**Point defects in crystals that contain aluminium: density of states near the Fermi level and maximum atomic spin moment**

Listed here are density of states near the Fermi level and maximum atomic spin moment for 17 point defects in crystals that contain aluminium. They were obtained from calculations with VASP at the PBE level.

| crystal | crystal structure | defect | DOS within 0.4 eV of the Fermi level (states/eV per atom) | max. spin moment of an atom (μB) |
|---|---|---|---|---|
| Al3In2CuO8 | Cm | Hg-doped, cell of 28 atoms | 0.1 | 0.373 |
| Al10WMo | P312 | Fe-doped, cell of 48 atoms | 0.3 | 2.271 |
| Ta3AlC2 | P6_3/mmc | 25% Fe | 0.3 | 1.665 |
| V2AlO4 | I4_1/amd | Mo-doped, cell of 28 atoms | 0.3 | 2.104 |
| Al2CoCu | P4/mmm | 25% Ru | 0.4 | 0.457 |
| Al2CoRh | P4/mmm | Rh vacancy, cell of 31 atoms | 0.4 | 0.412 |
| AlFeCo2 | Heusler | Mn-doped, cell of 32 atoms | 0.4 | 2.944 |
| Ti3Al2Mo3C4 | P3m1 | 16.7% Mn | 0.4 | 1.810 |
| Al4CuRh | I422 | Mn-doped, cell of 24 atoms | 0.5 | 1.978 |
| EuAl9Co2 | P6/mmm | Al interstitial, cell of 25 atoms | 0.5 | 6.608 |
| Al3FeCo4 | Im-3m | Cr-doped, cell of 32 atoms | 0.5 | 2.691 |
| Al4CoNi3 | Fmmm | 12.5% Cd | 0.5 | 0.561 |
| Al4CoRhRu2 | P4/mmm | 25% Mo | 0.6 | 0.973 |
| Al2Co | CdI2 type | H interstitial, cell of 28 atoms | 0.6 | 0.612 |
| TiAl2CoPt2 | Amm2 | Nb-doped, cell of 36 atoms | 0.7 | 0.500 |
| Lu2Al3Fe | R-3m | Al vacancy, cell of 23 atoms | 0.8 | 2.059 |
| AlFe | CsCl type | Sn-doped, cell of 32 atoms | 1.1 | 0.885 |

Within this set, the density of states near the Fermi level does not follow the maximum atomic spin moment in any evident way. The largest maximum atomic spin moment in the table belongs to the Al interstitial in EuAl9Co2 (6.608 μB), the smallest to Hg-doped Al3In2CuO8 (0.373 μB).